This table holds net spin moment per atom and formation energy of 13 crystals of space group P-3m1. None of it is measured. I calculated everything with PBE in SIESTA.

| crystal | net moment per atom (μB) | formation energy (eV/atom) |
|---|---|---|
| CrAuTe2 | 0.000 | −0.01 |
| La3Ti2AlO9 | 0.092 | −3.29 |
| Al6Co3AgRu2 | 0.103 | −0.47 |
| NiCu3Ir2 | 0.155 | 0.06 |
| NbV2O6 | 0.333 | −2.28 |
| NaVS2 | 0.500 | −1.11 |
| NiPd | 0.520 | 0.08 |
| Ba3Mn4PbO12 | 0.600 | −2.15 |
| Ba3CaMn4O12 | 0.600 | −2.33 |
| MnNiAs2 | 0.620 | −0.20 |
| Mn3CdTe4 | 0.620 | −0.18 |
| Co2NiCu3 | 0.657 | 0.06 |
| MnNiSb2 | 0.761 | −0.03 |

The net spin moment per atom ranges from 0.000 μB for CrAuTe2 to 0.761 μB for MnNiSb2. I find no clear relation between the formation energy and the net spin moment per atom in this table. The 5 crystals that contain manganese have a mean net spin moment per atom of 0.640 μB. The others average 0.295 μB.